## Calculated net spin moment per atom and density of crystals that contain magnesium

In the table, 11 crystals that contain magnesium are listed together with their net spin moment per atom and density, obtained from PBE calculations performed in the unnamed code.

<table>
<tr><th>crystal</th><th>structure</th><th>net moment per atom (μB)</th><th>density (g/cm³)</th></tr>
<tr><td>MgZn4CuO6</td><td>P3m1</td><td>0.0</td><td>5.05</td></tr>
<tr><td>MgCuO2</td><td>Pmn2_1</td><td>0.2</td><td>4.15</td></tr>
<tr><td>MgMnS2</td><td>P-4m2</td><td>0.0</td><td>2.71</td></tr>
<tr><td>NaLiMgMn3O8</td><td>R3m</td><td>0.6</td><td>3.83</td></tr>
<tr><td>Mg4CuO5</td><td>R-3m</td><td>0.1</td><td>4.14</td></tr>
<tr><td>MgCoO3</td><td>R-3</td><td>0.2</td><td>4.53</td></tr>
<tr><td>Sr2MgIrO6</td><td>Fm-3m</td><td>0.2</td><td>6.44</td></tr>
<tr><td>LaPr3Mg8</td><td>P-4m2</td><td>0.6</td><td>3.75</td></tr>
<tr><td>SrMgVO4</td><td>I4mm</td><td>0.1</td><td>4.41</td></tr>
<tr><td>MgMn6Sn6</td><td>P6/mmm</td><td>1.1</td><td>7.68</td></tr>
<tr><td>MgCoO2</td><td>Pmn2_1</td><td>0.8</td><td>3.97</td></tr>
</table>

The net spin moments per atom and densities in the table show no consistent connection. Of the crystals listed, MgMn6Sn6 has the highest density, 7.68 g/cm³, and MgMnS2 has the lowest density, 2.71 g/cm³. A slight overestimate of the volume is usual for PBE, and the densities are correspondingly slightly too low.